### Minimum optical phonon frequency, density, maximum zone-centre phonon frequency without LO shift and volume per atom of crystals that contain nitrogen

Logged here are 10 crystals that contain nitrogen with their minimum optical phonon frequency, density, maximum zone-centre phonon frequency without LO shift and volume per atom, computed at the MACE-MPA-0 level using MACE.

| crystal | structure | min. optical phonon at Γ (cm⁻¹) | density (g/cm³) | max. phonon at Γ, no LO shift (cm⁻¹) | volume per atom (Å³) |
|---|---|---|---|---|---|
| Ga3Sb2N | Imm2 | 50.8 | 5.7 | 426.23 | 22.639 |
| ZnAlSeN | R3m | 114.8 | 4.9 | 548.85 | 15.707 |
| ZrMoSiN | R3m | 106.1 | 6.6 | 355.95 | 14.350 |
| YGa4InN6 | P3m1 | 18.3 | 5.8 | 654.45 | 13.481 |
| Ti5NbC2N2 | C2 | 174.8 | 5.4 | 611.03 | 11.761 |
| ZrHf2Nb3N6 | P3m1 | 59.0 | 9.8 | 489.78 | 11.417 |
| ZnSiN2 | P3m1 | 162.0 | 4.6 | 962.87 | 10.858 |
| NbMoCN | R3m | -57.8 | 8.3 | 455.24 | 10.731 |
| TiTa2NbN4 | P2/m | -115.1 | 11.0 | 544.44 | 10.558 |
| B2AsN | R3m | 256.7 | 4.6 | 913.62 | 10.012 |

Taking only the 4 crystals that contain niobium gives a mean density of 8.6 g/cm³. The rest of the table gives 5.4 g/cm³. By and large, the density falls as the minimum optical phonon frequency rises. Crystals whose minimum optical phonon frequency is higher tend to have a density that is lower. Compare ZrMoSiN and Ga3Sb2N. Although ZrMoSiN has the higher minimum optical phonon frequency (106.1 cm⁻¹, with 50.8 cm⁻¹ for Ga3Sb2N), its density is higher, at 6.6 g/cm³ against 5.7 g/cm³. Another pair that goes against the trend is ZrHf2Nb3N6 and YGa4InN6. The minimum optical phonon frequency of ZrHf2Nb3N6 is higher (59.0 cm⁻¹ vs 18.3 cm⁻¹), but its density of 9.8 g/cm³ is higher than the 5.8 g/cm³ of YGa4InN6. Phonon frequencies listed as negative are imaginary frequencies written in the usual way, and they show that this form of the structure is not stable.